**Calculated volume per atom and density of crystals of space group P4/mmm**

Here we compare 15 crystals of space group P4/mmm by their volume per atom and density. The values are not measured but calculated, with SevenNet-0 in SevenNet. Unlike the other columns, the mean atomic mass was not calculated but taken from the formula.

```
crystal	volume per atom (Å³)	density (g/cm³)	mean atomic mass (u)
AlH2F	11.0	1.81	12
Na2AgN	23.4	2.98	42
YScN2	13.3	5.05	40
Zn4Sb2S	23.3	5.46	77
Sr2TiRuO6	12.4	5.63	42
RuMoSi4	15.0	5.70	52
GaAlN2	9.0	5.75	31
Ag2BrCl	23.8	5.78	83
Ba2TiPbO6	14.8	7.04	63
Ba2TiTaO6	13.7	7.24	60
BaCaSn4Pb2O12	14.1	7.44	63
Ga2Ni2N	11.6	7.74	54
TaWSi4	14.3	9.26	80
NbMo3	16.4	9.61	95
Cu2AgPd	14.3	9.94	85
```

By and large, mean atomic mass and density rise together in this table, with a higher mean atomic mass usually meaning a higher density. The tendency has exceptions. One is Zn4Sb2S, which has a higher mean atomic mass than Ga2Ni2N (77 u against 54 u) but a density of 5.46 g/cm³, lower than the 7.74 g/cm³ of Ga2Ni2N.

Why is Zn4Sb2S less dense than Ga2Ni2N when its atoms are heavier? Its atoms take up more room, 23.3 Å³ per atom compared with 11.6 Å³, and since density is mean atomic mass over volume per atom, that accounts for the difference. The highest density in the table belongs to Cu2AgPd, at 9.94 g/cm³, and the lowest to AlH2F, at 1.81 g/cm³.